**Results for crystals of space group R-3: Poisson's ratio, band gap, elastic constant C33 and elastic constant C13**

Each of the 15 crystals of space group R-3 in the table has its Poisson's ratio, band gap, elastic constant C33 and elastic constant C13 listed, as calculated with PBEsol in the unnamed code.

```
crystal     Poisson's ratio  band gap (eV)  C33 (GPa)  C13 (GPa)
CoPtF6                0.210           0.36         91       37.8
Ge                    0.222           0.00        106       34.1
NbGaCl6               0.239           0.87         21        7.1
MgSiO3                0.242           6.02        348       77.6
AlGa8Ni6              0.272           0.00        314       80.5
Sn                    0.276           0.00         53       20.1
MgMnC2O6              0.290           2.20        134       67.9
SnPb3O6               0.294           0.86        157       56.7
La2HfPbO6             0.297           2.35        119       43.3
Lu3AlO6               0.306           4.27        228      128.0
Lu6AlGaO12            0.312           3.92        226      129.2
GaInS3                0.351           0.47        134       53.5
La2MnNiO6             0.352           0.47        298      131.1
La2MnCoO6             0.371           0.00        290      127.6
V6Mo                  0.386           0.00        277      181.3
```

Crystals with a higher elastic constant C13 mostly have a higher Poisson's ratio as well. Compare MgSiO3 with La2HfPbO6. With 77.6 GPa, MgSiO3 has a higher elastic constant C13 than La2HfPbO6 (43.3 GPa), and still its Poisson's ratio of 0.242 is lower than that of La2HfPbO6, which is 0.297. Of all entries, V6Mo has the highest Poisson's ratio (0.386) and CoPtF6 the lowest Poisson's ratio (0.210).

Calculations like these leave open whether every crystal can be made, and a few of them exist only on paper.